### Crystals that contain arsenic: band gaps

Calculations with HSE06@PBE in GPAW supply the band gaps of 16 crystals that contain arsenic, which the following table sets side by side. Before these calculations, PBE+D3(BJ) relaxes the crystal structures. Unlike the other columns, the mean atomic mass needs no calculation beyond the formula itself.

```
crystal             mean atomic mass (u)  band gap (eV)
AsH4F (P6_3mc)                      16.3           5.91
AsH4F (Cmc2_1)                      16.3           5.90
As5P3O12 (P1)                       33.0           4.20
Nb2SbAsO8 (Pm)                      42.5           3.78
LiAsBr4 (C2/m)                      66.9           2.77
LiAsO2 (P4mm)                       28.5           2.09
As2SeSBrCl (Pm)                     62.7           1.91
Hg3AsSe4I (P6_3mc)                 124.4           1.88
As4P3Cl3 (Pc)                       49.9           1.27
B2AsN (Cmm2)                        27.6           0.95
AuBiAsBr (R3m)                     140.2           0.92
AlB3As4 (Imm2)                      44.9           0.88
AlB5As6 (Amm2)                      44.2           0.76
Sb2As2Te3S3 (C2/m)                  87.2           0.62
Sb2As2Te3Se3 (Pm)                  101.3           0.41
Bi2SbAsTe5Se (Pm)                  133.2           0.30
```

AsH4F (P6_3mc) has the largest band gap in the table, 5.91 eV, while Bi2SbAsTe5Se has the smallest, 0.30 eV. Where the band gap is larger, the mean atomic mass tends to be lower. Compare LiAsBr4 with B2AsN. The band gap is larger for LiAsBr4, 2.77 eV against 0.95 eV, and still the mean atomic mass of LiAsBr4 is higher: 66.9 u against 27.6 u. Split the table in two: 3 crystals contain tellurium and average a band gap of 0.44 eV, and the remaining ones average 2.56 eV.